Crystals that contain boron: mean nearest-neighbour distance and band gap

The calculations used r2SCAN+rVV10 in VASP 6.6.1 and cover 6 crystals that contain boron. For each, the table gives the mean nearest-neighbour distance and band gap.

```
crystal           mean nearest-neighbour distance (Å)  band gap (eV)
BSb (P6_3/mmc)                                   2.15          0.000
AlB3As2N2 (P3m1)                                 1.90          0.000
BP (P6_3/mmc)                                    1.85          0.845
AlB2PN2 (I-4m2)                                  1.77          1.383
GaBAsN (Amm2)                                    1.68          1.720
BN (wurtzite)                                    1.56          5.661
```

In most cases, the crystals with the larger mean nearest-neighbour distance have the smaller band gap.